### Worked example on point defects in crystals that contain oxygen: maximum atomic spin moment and maximum gap near the Fermi level

Using SIESTA 5.4.2 with PBE+D3, the maximum atomic spin moment and maximum gap near the Fermi level were calculated for each of 11 point defects in crystals that contain oxygen, and the table records the results. All crystal structures had been relaxed beforehand with PBE.

<table>
<tr><th>crystal</th><th>crystal structure</th><th>defect</th><th>max. spin moment of an atom (μB)</th><th>max. gap near the Fermi level (eV)</th></tr>
<tr><td>Mg2Zn3O5</td><td>R3m</td><td>Mg vacancy (site 1 of 2), cell of 29 atoms</td><td>0.43</td><td>1.42</td></tr>
<tr><td>BaLaGaO4</td><td>I4mm</td><td>Ga vacancy, cell of 34 atoms</td><td>0.30</td><td>3.03</td></tr>
<tr><td>Sr2MgB2O6</td><td>C2/m</td><td>16.7% Ge</td><td>0.35</td><td>2.04</td></tr>
<tr><td>SiO2</td><td>P3_121</td><td>Si vacancy, cell of 26 atoms</td><td>0.96</td><td>4.12</td></tr>
<tr><td>Al3GaO6</td><td>R-3</td><td>Pb-doped, cell of 40 atoms</td><td>0.24</td><td>2.00</td></tr>
<tr><td>Al3InO6</td><td>R3</td><td>Al vacancy (site 2 of 3), cell of 39 atoms</td><td>0.37</td><td>3.02</td></tr>
<tr><td>Al2GaInO6</td><td>R3</td><td>Cd-doped, cell of 40 atoms</td><td>0.13</td><td>2.31</td></tr>
<tr><td>MgZnO2</td><td>R-3m</td><td>Mg vacancy, cell of 27 atoms</td><td>0.19</td><td>2.60</td></tr>
<tr><td>Cs2O</td><td>R-3m</td><td>Cs vacancy, cell of 35 atoms</td><td>0.16</td><td>0.64</td></tr>
<tr><td>MgGaInO4</td><td>R3m</td><td>Mg vacancy, cell of 27 atoms</td><td>0.48</td><td>1.46</td></tr>
<tr><td>SiGeO4</td><td>C2</td><td>6.25% N</td><td>0.69</td><td>1.79</td></tr>
</table>

Of all entries, the Si vacancy in SiO2 had the largest maximum gap near the Fermi level (4.12 eV) and the Cs vacancy in Cs2O the smallest maximum gap near the Fermi level (0.64 eV). Comparing the columns for maximum gap near the Fermi level and maximum atomic spin moment revealed no clear tendency in either direction.